Here we give the maximum gap near the Fermi level and maximum atomic spin moment for 11 point defects in crystals that contain phosphorus. These are calculated values, obtained with HSE06 in VASP. The structures were not relaxed with the method used for these calculations. They come from an earlier relaxation with PBE.

```
crystal	crystal structure	defect	max. gap near the Fermi level (eV)	max. spin moment of an atom (μB)
Al5GaAsP5	Pmm2	P-on-Al antisite (next to 1 As and 3 P), cell of 24 atoms	0.861	0.000
GaP	wurtzite	Ge-doped, cell of 36 atoms	1.468	0.123
Al4Sb3P	P-43m	Ge-doped, cell of 32 atoms	0.942	0.154
Al2AsP	P-4m2	Al-on-As antisite, cell of 32 atoms	0.626	0.174
In2AsP	R3m	In vacancy (next to 1 As and 3 P), cell of 27 atoms	0.395	0.187
AlB2P3	Cmc2_1	B vacancy, cell of 71 atoms	0.907	0.212
Al5GaP6	Cm	Al vacancy (site 1 of 5), cell of 35 atoms	1.614	0.287
GaInP2	Cm	Ga vacancy (site 1 of 3), cell of 35 atoms	0.973	0.296
Al5As4P	R3m	Al vacancy (site 3 of 5), cell of 29 atoms	1.296	0.317
Al2Ga3As3P2	Imm2	16.7% Fe	0.680	3.734
AlIn2As2P	Cm	25% Fe	0.874	3.754
```

Of all the crystals in the table, the Al vacancy in Al5GaP6 has the largest maximum gap near the Fermi level (1.614 eV) and the In vacancy in In2AsP has the smallest maximum gap near the Fermi level (0.395 eV). Knowing the maximum gap near the Fermi level of a crystal in this set tells us little about its maximum atomic spin moment. The P-on-Al antisite in Al5GaAsP5 and AlIn2As2P with 25% Fe have nearly the same maximum gap near the Fermi level (0.861 eV and 0.874 eV), but their maximum atomic spin moment differs clearly: 0.000 μB against 3.754 μB.